Computed mean nearest-neighbour distance and lattice parameter c of crystals of space group I-42d that contain sulfur

For 7 crystals of space group I-42d that contain sulfur, I calculated the mean nearest-neighbour distance and lattice parameter c with optB88-vdW in CP2K, and the results are in the table below.

```json
[
  {"crystal": "MgCdS2", "mean nearest-neighbour distance (Å)": 2.500, "c (Å)": 11.7111},
  {"crystal": "GaAuS2", "mean nearest-neighbour distance (Å)": 2.383, "c (Å)": 10.7738},
  {"crystal": "GaCuS2", "mean nearest-neighbour distance (Å)": 2.325, "c (Å)": 10.6647},
  {"crystal": "AgGaS2", "mean nearest-neighbour distance (Å)": 2.385, "c (Å)": 10.5402},
  {"crystal": "LiGaS2", "mean nearest-neighbour distance (Å)": 2.342, "c (Å)": 10.4496},
  {"crystal": "LiAlS2", "mean nearest-neighbour distance (Å)": 2.307, "c (Å)": 10.2320},
  {"crystal": "SiS2", "mean nearest-neighbour distance (Å)": 2.154, "c (Å)": 8.8742}
]
```

Where the lattice parameter c is larger, the mean nearest-neighbour distance tends to be larger too. Against this, GaAuS2 has a larger lattice parameter c than AgGaS2 (10.7738 Å against 10.5402 Å), while its mean nearest-neighbour distance is smaller: 2.383 Å against 2.385 Å.